Results for point defects in crystals that contain titanium: change in volume per atom and distance to the site's neighbours

The following table holds change in volume per atom and distance to the site's neighbours of 11 point defects in crystals that contain titanium, as computed with PET-OMAD-S in UPET.

```json
[
  {"crystal": "ZrTiSi4", "crystal structure": "F222", "defect": "Ta-doped, cell of 36 atoms", "change in volume (%)": -1.2, "mean distance to neighbours (Å)": 2.6944},
  {"crystal": "TiNbSi2Ge2", "crystal structure": "C2", "defect": "25% W", "change in volume (%)": -1.0, "mean distance to neighbours (Å)": 2.7051},
  {"crystal": "Ti2Ta2NbC5", "crystal structure": "R3m", "defect": "20% N", "change in volume (%)": -0.8, "mean distance to neighbours (Å)": 2.2428},
  {"crystal": "Ti2TaWN4", "crystal structure": "P3m1", "defect": "12.5% O", "change in volume (%)": 0.0, "mean distance to neighbours (Å)": 2.2329},
  {"crystal": "HfTiCN", "crystal structure": "P4/mmm", "defect": "12.5% Zr, +0.5% biaxial strain in the (001) plane", "change in volume (%)": 0.1, "mean distance to neighbours (Å)": 2.2429},
  {"crystal": "Ti3Au", "crystal structure": "Pm-3n", "defect": "12.5% Ag", "change in volume (%)": 0.2, "mean distance to neighbours (Å)": 2.8365},
  {"crystal": "Ti2Si3Ge", "crystal structure": "P2", "defect": "6.25% Nb", "change in volume (%)": 0.3, "mean distance to neighbours (Å)": 2.7115},
  {"crystal": "TiMoN2", "crystal structure": "P-6m2", "defect": "W-doped, cell of 36 atoms", "change in volume (%)": 0.5, "mean distance to neighbours (Å)": 2.1140},
  {"crystal": "ZrTi5N6", "crystal structure": "P-3m1", "defect": "5.56% B", "change in volume (%)": 1.0, "mean distance to neighbours (Å)": 2.1972},
  {"crystal": "Ti4Si5Ge3", "crystal structure": "C2", "defect": "Sb-doped, cell of 36 atoms", "change in volume (%)": 1.5, "mean distance to neighbours (Å)": 2.7714},
  {"crystal": "TiN", "crystal structure": "rock salt", "defect": "12.5% Sc", "change in volume (%)": 1.9, "mean distance to neighbours (Å)": 2.1468}
]
```

Among these crystals, Ti3Au with 12.5% Ag shows the largest distance to the site's neighbours (2.8365 Å), while W-doped TiMoN2 shows the smallest (2.1140 Å). We find no clear link between the distance to the site's neighbours and the change in volume per atom for these crystals. Averaged over the 5 crystals that contain nitrogen, the distance to the site's neighbours is 2.1868 Å, against 2.6603 Å for the rest.